Listed here are 10 crystals of space group I4mm together with their volume per atom, formation energy and minimum optical phonon frequency. The values were computed with PET-MAD-S 1.6 in UPET. The column for mean atomic mass is obtained from the formula of each crystal and not from the calculations.

| crystal | mean atomic mass (u) | volume per atom (Å³) | formation energy (eV/atom) | min. optical phonon at Γ (cm⁻¹) |
|---|---|---|---|---|
| BePb4Se4S | 118.6 | 27.8 | -0.5437 | -337.36 |
| SrPd2BiAs | 116.9 | 22.9 | -0.6994 | -42.72 |
| SnPb4SeS4 | 115.5 | 27.1 | -0.6370 | -111.60 |
| SrPd2SbAs | 99.4 | 21.8 | -0.8168 | -46.36 |
| LaAl3Hg | 84.1 | 21.6 | -0.4573 | 61.09 |
| GaIn2SbP2 | 80.5 | 22.2 | 0.0612 | -172.96 |
| Li5Sn7 | 72.1 | 22.6 | -0.1505 | -36.09 |
| LiLaSi3 | 46.0 | 18.3 | -0.3404 | -75.42 |
| Sc4Al2InN7 | 31.9 | 10.7 | -1.5690 | -135.56 |
| Sc4Al2GaN7 | 28.7 | 10.3 | -1.6422 | -58.90 |

No clear connection between the minimum optical phonon frequency and the volume per atom is apparent in these data. The minimum optical phonon frequency ranges from -337.36 cm⁻¹ for BePb4Se4S to 61.09 cm⁻¹ for LaAl3Hg.

In the phonon data tabulated below, imaginary frequencies appear with a negative sign. A structure with such a frequency is not stable in this form.